Calculated band gaps for crystals that contain tellurium

The following table gives calculated band gaps for 10 crystals that contain tellurium. The calculations used LDA and were carried out with GPAW 26.7.0. The geometries used here were obtained from an earlier relaxation with HSE06. The column of mean atomic mass is computed from composition, not from the calculations.

```
crystal       structure  mean atomic mass (u)  band gap (eV)
Zn2BeTeSe2         P3m1                  70.9          1.122
CdCu2SiTe4         Ama2                  97.2          0.167
Mg4Te3S              Cm                  64.0          1.706
InCuTe2           I-42d                 108.4          0.000
Ag2HgSiTeSe3         Cm                 101.1          0.000
AlCuTe2           I-42d                  86.4          0.938
Ge3PbTe4            R3m                 116.9          0.502
GaCuTe2           I-42d                  97.1          0.205
SnPbTeSe             Pc                 133.1          0.406
AlGaTeS2             Cc                  57.7          1.902
```

Along the series AlCuTe2 0.938 eV, GaCuTe2 0.205 eV, InCuTe2 0.000 eV, in which one element is replaced by the next one down its group, the band gap decreases at each step. A larger band gap goes, for most of the crystals, with a lower mean atomic mass. Ge3PbTe4 and CdCu2SiTe4 run against the tendency: with a band gap of 0.502 eV against 0.167 eV, Ge3PbTe4 has the larger band gap, whereas its mean atomic mass, 116.9 u against 97.2 u, is higher. A further exception concerns SnPbTeSe and Ag2HgSiTeSe3. SnPbTeSe has the larger band gap (0.406 eV against 0.000 eV), yet its mean atomic mass is higher (133.1 u against 101.1 u). The 4 crystals that contain copper have a mean band gap of 0.328 eV, compared with 0.940 eV for the others.

Measured band gaps are usually larger than those obtained with LDA.